## Calculated mean nearest-neighbour distance and minimum direct gap for films that contain oxygen

We calculated mean nearest-neighbour distance and minimum direct gap for 15 films that contain oxygen with PBE, running Quantum ESPRESSO. The values follow.

```
crystal         crystal structure    film  mean nearest-neighbour distance (Å)  minimum direct gap (eV)
SiO2(001)                P4_12_12   7.1 Å                                 1.59                      3.6
ZrO2(100)                P4_2/nmc  16.3 Å                                 2.06                      3.4
LiAlO2(11-20)                R-3m   8.5 Å                                 1.89                      3.5
YNbO4(100)                   P2_1  15.6 Å                                 2.00                      2.9
La2ScInO6(010)             P2_1/c   8.6 Å                                 2.15                      2.7
YClO(100)                  P4/nmm   5.9 Å                                 2.35                      3.5
HfO2(001)                    Pbca  15.3 Å                                 2.07                      3.8
AlGaO3(100)                  C2/m   5.2 Å                                 1.85                      2.4
SrTiO3(100)                I4/mcm  11.1 Å                                 2.00                      2.6
ZrGeO4(100)                 I-4m2   7.7 Å                                 1.88                      3.0
ZnO(10-10)               wurtzite  11.4 Å                                 1.94                      0.9
SiGeO4(010)                    Pc   7.1 Å                                 1.64                      3.0
SnSiO4(110)              I4_1/amd   7.0 Å                                 1.74                      1.7
SnO2(100)                  rutile   7.3 Å                                 2.05                      1.6
CaZrO3(100)                  Pnma  11.6 Å                                 2.09                      4.0
```

In these data, mean nearest-neighbour distance does not follow minimum direct gap in any clear way. The mean nearest-neighbour distance is largest for YClO(100) and smallest for SiO2(001).